This file holds volume per atom, minimum optical phonon frequency, density and bulk modulus for 7 crystals that contain nickel. The values come from MACE-MPA-0 calculations run in MACE.

```
crystal      structure  volume per atom (Å³)  min. optical phonon at Γ (cm⁻¹)  density (g/cm³)  bulk modulus (GPa)
Fe3Ni2            R-3m                11.677                              160            8.104              175.16
AlNi2Si         P4/mmm                11.465                              120            6.244              181.16
Ni2CuIr           Pmmm                12.191                              109           12.707              206.84
Ni2Cu3            Immm                11.521                               99            8.879              149.00
Cd2Co3Ni3C2       Pmmm                11.395                               73            8.769              163.15
NiPtRu2Ge4          Pm                15.286                               58           10.136              132.51
Al10Ni3PtRh         Pm                16.127                               37            5.106              124.78
```

Crystals with a higher bulk modulus mostly have a higher minimum optical phonon frequency as well. There are exceptions. One exception is Ni2CuIr. It has a higher bulk modulus than Fe3Ni2 (206.84 GPa against 175.16 GPa), but its minimum optical phonon frequency is lower (109 cm⁻¹ against 160 cm⁻¹). The highest bulk modulus belongs to Ni2CuIr (206.84 GPa). The lowest bulk modulus belongs to Al10Ni3PtRh (124.78 GPa).